For 7 crystals that contain oxygen, the minimum optical phonon frequency and mean nearest-neighbour distance were calculated with PET-OMat-S using UPET, and the results are collected in the table.

```
crystal     structure  min. optical phonon at Γ (cm⁻¹)  mean nearest-neighbour distance (Å)
Ba2LaAg3O7       Pmmm                             −108                               2.2370
K2TaNbO6       P4/mmm                             −176                               2.1840
BaV2PbO6        P-6m2                             −123                               2.1414
AlRuBi2O6       Fm-3m                             −255                               2.0695
ZrTi2NbO8        C222                               92                               2.0000
HfVO4        P2_12_12                             −419                               1.9558
GaInCu2O4       P-3m1                               36                               1.9210
```

In this table, the mean nearest-neighbour distance and the minimum optical phonon frequency showed no clear relation. Of the crystals in the table, ZrTi2NbO8 had the highest minimum optical phonon frequency, at 92 cm⁻¹, and HfVO4 the lowest minimum optical phonon frequency, at −419 cm⁻¹.

Where the table showed a negative phonon frequency, this represented an imaginary mode, and the structure in question was recorded as not stable in this form. Whether all of these crystals can be made was not settled by these calculations. Some of them exist only on paper.